Below are the minimum direct gaps for 14 crystals of space group Imm2, calculated with HSE06 as implemented in VASP 6.6.1. The crystal structures were relaxed beforehand with r2SCAN. The mean atomic mass column comes straight from the chemical formula rather than from the calculations.

```
crystal     mean atomic mass (u)  minimum direct gap (eV)
In3Sb2As                   110.5                    0.182
Ga3In2Sb5                  104.8                    0.486
In4AgAu3O8                  80.4                    1.029
Ga3SbAsP                    72.8                    1.065
GaInBAs3                    70.0                    0.763
Ga2Se2S                     65.9                    2.482
Ga2InP3                     57.9                    2.170
Al3SbAsP                    51.4                    1.854
B3SbAsP                     43.3                    1.233
BaSrTi2O6                   41.7                    3.445
Al2InP2N                    40.8                    1.777
B5SbAs2P2                   38.8                    1.134
Mg2Zn3O5                    32.5                    3.142
AlB2N3                      15.1                    4.757
```

There is a general tendency for the mean atomic mass to be lower where the minimum direct gap is larger, with some exceptions. This does not hold for Ga2Se2S and B5SbAs2P2: the minimum direct gap of Ga2Se2S is larger (2.482 eV compared with 1.134 eV), but its mean atomic mass is higher, 65.9 u against 38.8 u. Looking at the minimum direct gap, the extremes are AlB2N3 at 4.757 eV and In3Sb2As at 0.182 eV.